PBE+D3(BJ) calculations in Quantum ESPRESSO supplied the outward shift of the neighbours, maximum shift of a host atom and defect formation energy of the 11 point defects in crystals that contain selenium in the following table.

| crystal | crystal structure | defect | mean outward shift of neighbours (Å) | max. shift of a host atom (Å) | defect formation energy (eV) |
|---|---|---|---|---|---|
| BiSeBr | Pnma | Bi vacancy, cell of 23 atoms | -0.3 | 1.898 | 2.9 |
| In2SeS | P3m1 | In vacancy (site 3 of 4), cell of 31 atoms | -0.8 | 1.243 | 2.7 |
| SiSe2 | P2_1/c | Si vacancy (site 1 of 2), cell of 23 atoms | -0.5 | 1.156 | 2.3 |
| In4Se3S | P3m1 | Se-on-In antisite (site 3 of 4), cell of 32 atoms | 0.0 | 0.554 | 2.3 |
| GaIn3Se4 | P3m1 | Se vacancy (site 3 of 4), cell of 31 atoms | -0.3 | 0.283 | 2.2 |
| GaIn3Te2Se2 | P3m1 | In vacancy (site 3 of 3), cell of 31 atoms | -0.8 | 1.342 | 1.8 |
| InSe | P6_3/mmc | Se vacancy, +1.5% biaxial strain in the (0001) plane, cell of 31 atoms | -0.3 | 0.259 | 1.5 |
| Se | P3_121 | Se vacancy, cell of 26 atoms | -0.1 | 0.153 | 1.3 |
| BiSe | P-3m1 | Se vacancy (site 3 of 3), cell of 35 atoms | -0.2 | 0.168 | 1.2 |
| Bi4Se3 | R-3m | Bi vacancy (next to 6 Se), cell of 27 atoms | 0.1 | 0.305 | 1.1 |
| GaIn3Se3S | P3m1 | S-on-Se antisite (site 1 of 3), cell of 32 atoms | 0.0 | 0.031 | -0.3 |

The defect formation energy and the maximum shift of a host atom broadly go together: crystals whose defect formation energy is higher mostly have a larger maximum shift of a host atom. The Se-on-In antisite in In4Se3S and the In vacancy in GaIn3Te2Se2 do not fit the pattern. With 2.3 eV, the Se-on-In antisite in In4Se3S has a higher defect formation energy than the In vacancy in GaIn3Te2Se2 with 1.8 eV, yet the maximum shift of a host atom of the Se-on-In antisite in In4Se3S (0.554 Å) is smaller than that of the In vacancy in GaIn3Te2Se2 (1.342 Å).